Density, maximum zone-centre phonon frequency without LO shift, density of states near the Fermi level and mean nearest-neighbour distance across crystals of four elements

For 7 crystals of four elements we have calculated the density, maximum zone-centre phonon frequency without LO shift, density of states near the Fermi level and mean nearest-neighbour distance with HSE06, using the unnamed code, and the results are collected in the following table.

```
crystal,density (g/cm³),"max. phonon at Γ, no LO shift (cm⁻¹)",DOS within 0.2 eV of the Fermi level (states/eV per atom),mean nearest-neighbour distance (Å)
MnCoAuGe (F-43m),10.29,200,0.185,2.719
MnCoIrGe (F-43m),11.87,261,0.238,2.582
BaAuSi2Ge (I4mm),7.23,309,0.181,2.717
CdSnAsP (R3m),5.14,336,0.032,2.530
Y2TaP3O (Immm),5.64,523,0.043,2.399
BaNaNb2O6 (P4/mmm),5.68,739,0.156,2.171
AlB3As3N (P3m1),4.55,935,0.100,1.952
```

We can see a general tendency here: where the density of states near the Fermi level is higher, the density is mostly higher as well. The tendency does not hold for AlB3As3N and CdSnAsP. With a higher density of states near the Fermi level (0.100 states/eV per atom against 0.032 states/eV per atom), AlB3As3N still has a lower density (4.55 g/cm³ against 5.14 g/cm³).

In the table, MnCoIrGe has the highest density and AlB3As3N the lowest, with values of 11.87 g/cm³ and 4.55 g/cm³ respectively. Averaging over the 3 crystals that contain germanium, we obtain a density of 9.80 g/cm³, whereas the rest of the table gives 5.25 g/cm³.